**Films that contain yttrium: calculated surface energy and mean nearest-neighbour distance**

This memo reports the surface energy and mean nearest-neighbour distance of 11 films that contain yttrium. All values were calculated with LDA using VASP.

\begin{tabular}{lrrrr}
\hline
crystal & crystal structure & film & surface energy (J/m²) & mean nearest-neighbour distance (Å) \\
\hline
LaYSc2O6(010) & Cm & 6.8 Å & 1.4 & 2.0324 \\
LaYO3(010) & P2\_1/m & 3.7 Å & 1.2 & 2.1610 \\
YSn3(111) & Cu3Au type & 5.3 Å & 0.7 & 3.1763 \\
YB4(100) & P4/mbm & 7.0 Å & 2.8 & 1.8395 \\
YClO(101) & P4/nmm & 9.9 Å & 1.2 & 2.3674 \\
YAgSe2(11-20) & P3m1 & 4.1 Å & 0.6 & 2.5767 \\
YAlO3(11-20) & P3m1 & 8.3 Å & 1.2 & 1.8659 \\
YAs(001) & rock salt & 17.5 Å & 0.8 & 2.8232 \\
LuYN2(110) & P4/mmm & 4.7 Å & 1.3 & 2.2102 \\
LaY(11-20) & WC type & 7.1 Å & 1.0 & 3.4068 \\
YSc2N3(10-10) & P-3m1 & 8.4 Å & 3.4 & 2.0798 \\
\hline
\end{tabular}

As a rule, though not without exceptions, the crystals with the larger mean nearest-neighbour distance are those with the lower surface energy. The tendency is not followed by LaY(11-20) and YAgSe2(11-20). Here LaY(11-20) has the larger mean nearest-neighbour distance, 3.4068 Å compared with 2.5767 Å, while its surface energy of 1.0 J/m² is higher than the value of 0.6 J/m² for YAgSe2(11-20).